### Table of volume per atom, density and band gap, crystals of three elements

The table lists the volume per atom, density and band gap of 11 crystals of three elements, calculated with PBEsol+D3(BJ) in GPAW.

```
crystal           volume per atom (Å³)  density (g/cm³)  band gap (eV)
Hg4SeS3 (P-43m)                  25.68              7.9          0.000
LiGaO2 (Cmmm)                    11.38              4.0          2.661
Cd3HgTe4 (P-43m)                 32.80              6.6          0.396
GaSbP2 (P-4m2)                   23.60              4.5          0.000
Na3Li5O4 (P-43m)                 10.22              2.3          3.559
Ag2AuSb (P-3m1)                  18.36             12.1          0.000
GaInN2 (P4/mmm)                  10.93              8.1          0.000
InAuSb2 (P-4m2)                  30.27              7.6          0.000
NaInSe2 (R-3m)                   22.53              5.4          1.012
Cs2BrCl (R-3m)                   41.43              3.8          4.652
Cd4Se3S (P-43m)                  26.30              5.7          0.642
```

Where the band gap is larger, the density is usually lower. Compare Cd3HgTe4 and GaSbP2: band gap 0.396 eV against 0.000 eV, density 6.6 g/cm³ against 4.5 g/cm³. Despite the larger band gap, Cd3HgTe4 has the higher density. Mean band gap: 0.000 eV for the 3 crystals that contain antimony, 1.615 eV for the rest.